For 7 crystals of four elements, the following table gives the band gap and effective electron mass. These values come from calculations with PBE+D2, carried out in Quantum ESPRESSO 7.5. Before these calculations, the crystal structures had been relaxed with a different method, namely PBEsol.

```
crystal    structure  band gap (eV)  electron mass (mₑ)
AlGa2As2P      I-4m2          1.335                 0.1
AlGa2Sb2P      I-4m2          0.498                 0.2
Al8C4S3O         R3m          0.403                 0.3
Al2GaInS6      P-3m1          0.976                 0.5
AlGaIn2S6         R3          0.991                 0.1
NaLiAl2O4       C2/m          5.658                 0.4
Al2GaInO6      P-3m1          2.737                 0.3
```

The band gap ranges from 0.403 eV for Al8C4S3O up to 5.658 eV for NaLiAl2O4, so these two crystals mark the smallest and the largest band gap in the table. No clear trend emerges when the effective electron mass is set against the band gap for the crystals listed here.

Although Al2GaInS6 and AlGaIn2S6 hardly differ in band gap (0.976 eV and 0.991 eV), they are clearly apart in effective electron mass, the values being 0.5 mₑ for Al2GaInS6 and 0.1 mₑ for AlGaIn2S6. Grouping the table in two, the 3 crystals that contain oxygen reach a mean band gap of 2.933 eV, and the other crystals one of 0.950 eV. Calculations like these leave open whether every crystal listed here can be made. Some of them exist only on paper.